Computed work function and surface energy for films with (100) faces

The table below lists the work function and surface energy of 9 films with (100) faces, all calculated with LDA in VASP.

| crystal | crystal structure | film | work function (eV) | surface energy (J/m²) |
|---|---|---|---|---|
| W3Si4Ge2(100) | C2/m | 5.9 Å | 5.130 | 2.6 |
| TiSi2(100) | Fddd | 4.7 Å | 4.157 | 2.3 |
| HfAl3(100) | I4/mmm | 3.9 Å | 4.223 | 2.0 |
| NiPtSi2(100) | Pmn2_1 | 6.9 Å | 5.098 | 2.0 |
| IrSbS(100) | Pmn2_1 | 7.7 Å | 5.172 | 1.7 |
| YAg2(100) | I4/mmm | 7.3 Å | 3.637 | 1.6 |
| NbAs2(100) | C2/m | 4.0 Å | 5.195 | 1.4 |
| TiNbO4(100) | P-42_1m | 7.0 Å | 4.769 | 1.2 |
| Rb2PdTe2(100) | Immm | 6.0 Å | 3.285 | 0.6 |

In this table, knowing the surface energy of a crystal said little about its work function.